In the following table, 13 films that contain arsenic are compared by their electron affinity and band gap, as calculated with HSEsol in VASP 6.6.1. The crystal structures were relaxed beforehand with r2SCAN.

\begin{tabular}{lrrrr}
\hline
crystal & crystal structure & film & electron affinity (eV) & band gap (eV) \\
\hline
AlGaSbAs(11-20) & R3m & 6.3 Å & 4.7 & 0.7 \\
InAs(11-20) & wurtzite & 8.6 Å & 3.9 & 1.6 \\
KSnAs(10-10) & P6\_3mc & 3.6 Å & 3.5 & 1.1 \\
B3SbAs2(010) & Imm2 & 20.9 Å & 4.6 & 0.6 \\
Al3As2P(11-20) & P3m1 & 9.9 Å & 4.4 & 1.5 \\
Ga2AsP(11-20) & R3m & 3.9 Å & 3.5 & 2.4 \\
GaIn2SbAs2(010) & Imm2 & 12.9 Å & 3.9 & 1.1 \\
Al3AsPN(11-20) & P3m1 & 7.3 Å & 3.7 & 2.1 \\
AlIn2As3(100) & I-4m2 & 6.3 Å & 4.6 & 0.9 \\
AlAs(110) & zinc blende & 4.0 Å & 3.5 & 2.7 \\
Ga2In2SbAs3(010) & Cm & 10.6 Å & 4.0 & 1.2 \\
KHgAs(11-20) & P6\_3/mmc & 9.0 Å & 2.9 & 1.4 \\
MgSiAs2(110) & I-42d & 6.3 Å & 4.6 & 1.0 \\
\hline
\end{tabular}

Across the table, the band gap is usually smaller where the electron affinity is larger. Compared with KSnAs(10-10), InAs(11-20) has a larger electron affinity (3.9 eV versus 3.5 eV) but a larger band gap (1.6 eV versus 1.1 eV), contrary to the general pattern. Among these crystals, AlGaSbAs(11-20) shows the largest electron affinity (4.7 eV), while KHgAs(11-20) shows the smallest (2.9 eV).